Here we give calculated minimum direct gap and ionisation energy for 20 films with (110) faces. All values come from PBE runs in SIESTA.

| crystal | crystal structure | film | minimum direct gap (eV) | ionisation energy (eV) |
|---|---|---|---|---|
| Si(110) | diamond | 7.7 Å, H-capped | 1.27 | 4.8 |
| Al2Ga2PN3(110) | Fmm2 | 7.2 Å | 0.77 | 4.2 |
| TiSnSe4(110) | Imma | 5.3 Å | 0.48 | 5.5 |
| AlAgSe2(110) | I-42d | 4.3 Å | 3.03 | 6.0 |
| LaYSc2In2N6(110) | – | 10 Å, La at the surface | 0.53 | 2.7 |
| V2Cd2O7(110) | C2/m | 11.1 Å | 2.66 | 7.1 |
| GaCuS2(110) | I-42d | 7.6 Å | 1.59 | 5.4 |
| Cs2SnI4Br2(110) | Imm2 | 6.9 Å | 0.85 | 5.7 |
| SiO2(110) | I-4 | 12.5 Å | 3.90 | 8.2 |
| ZrO2(110) | I4_1/amd | 7.1 Å | 3.17 | 5.7 |
| GaP(110) | zinc blende | 9.7 Å | 1.71 | 5.2 |
| Ge(110) | Ia-3 | 5.0 Å, H-capped | 1.53 | 4.9 |
| SiGe(110) | zinc blende | 7.9 Å, H-capped | 1.35 | 4.6 |
| Ta2O5(110) | Cmmm | 7.4 Å | 3.01 | 6.6 |
| TiO2(110) | I4_1/amd | 4.0 Å | 1.81 | 5.7 |
| CdS(110) | zinc blende | 14.6 Å | 1.58 | 5.9 |
| Pb2TeS(110) | P4/mmm | 9.5 Å | 0.39 | 4.4 |
| LiSi2N3(110) | Cmc2_1 | 4.6 Å | 3.51 | 5.1 |
| SiSn(110) | zinc blende | 10.6 Å, H-capped | 1.21 | 4.5 |
| SnPb2S3(110) | I4/mmm | 8.9 Å | 0.75 | 4.2 |

Crystals with a larger minimum direct gap tend to have a higher ionisation energy as well. Despite a minimum direct gap of 3.51 eV, larger than the 1.58 eV of CdS(110), LiSi2N3(110) has an ionisation energy of 5.1 eV, which is lower than the 5.9 eV of CdS(110).

The 5 crystals that contain oxygen have a mean minimum direct gap of 2.91 eV, the others 1.37 eV. Of all entries, SiO2(110) has the largest minimum direct gap, at 3.90 eV, and Pb2TeS(110) the smallest, at 0.39 eV.